### Films with (001) faces compared by density of states near the Fermi level and work function

Here we compare density of states near the Fermi level and work function for 12 films with (001) faces. The values come from calculations with HSE06, run in the unnamed code. Before these calculations, the crystal structures had been relaxed with another method, r2SCAN.

| crystal | crystal structure | film | DOS within 0.2 eV of the Fermi level (states/eV per atom) | work function (eV) |
|---|---|---|---|---|
| Ti2AlO5(001) | Cmcm | 19.3 Å | 0.335 | 3.3 |
| Ta8Au(001) | I4/mmm | 3.4 Å | 0.829 | 3.8 |
| BaPt4Si4(001) | I4/m | 9.2 Å | 0.283 | 4.1 |
| V3Cu2(001) | I4/mmm | 13.7 Å | 0.625 | 4.5 |
| Cu3Sn(001) | Pmmn | 14.3 Å | 0.269 | 4.5 |
| NbNi4P2(001) | P4_2/mnm | 5.3 Å | 0.481 | 4.7 |
| CaRu4Sn6(001) | I-42m | 9.8 Å | 0.441 | 4.7 |
| Sr2AlO4(001) | I4/mmm | 12.4 Å | 0.743 | 4.7 |
| MgCu4P2(001) | P4_2/mnm | 9.3 Å | 0.134 | 5.1 |
| NbPt8(001) | I4/mmm | 5.9 Å | 0.650 | 5.3 |
| CuPSe(001) | Pnma | 10.7 Å | 0.359 | 5.3 |
| AuO(001) | C2/c | 10.2 Å | 0.561 | 6.0 |

Knowing the density of states near the Fermi level of a crystal here does not help predict its work function. Ta8Au(001) has the highest density of states near the Fermi level in the table, at 0.829 states/eV per atom. MgCu4P2(001) has the lowest density of states near the Fermi level, at 0.134 states/eV per atom.